UPET 0.3.1 was used to compute the Young's modulus, bulk modulus and volume per atom of 14 crystals of space group Pm that contain tin with PET-MAD-S 1.6. The table collects the results.

```
crystal       Young's modulus (GPa)  bulk modulus (GPa)  volume per atom (Å³)
Si8GeSnC10                    377.2              198.35                11.074
Pt4SiSn3                      109.0              129.12                18.460
Cu3Ag2PdSn2                    78.1              106.25                15.939
Hf2Ge3SnN8                    101.0              105.26                14.483
Si5Ge3SnC3                    156.9              104.52                16.360
ZrSn2N4                        70.1               99.85                16.525
Cu3Ag3Sn2                      67.2               95.22                16.508
CuAg5Sn2                       59.3               83.13                18.074
Si5Ge6Sn                      106.2               73.08                22.502
Si4GeSn3                       84.1               61.42                25.803
Si8Ge6Sn3Pb3                   79.9               58.94                26.109
Si7Sn9                         73.1               54.44                28.204
Si5Sn7                         74.0               53.70                28.160
Ge5SnTe6                       49.3               27.57                28.879
```

Sort the crystals by volume per atom, and the bulk modulus mostly falls as you go. The tendency does not hold for Pt4SiSn3 and Si5Ge3SnC3. With 18.460 Å³ against 16.360 Å³, Pt4SiSn3 has the larger volume per atom, but with 129.12 GPa against 104.52 GPa, its bulk modulus is higher.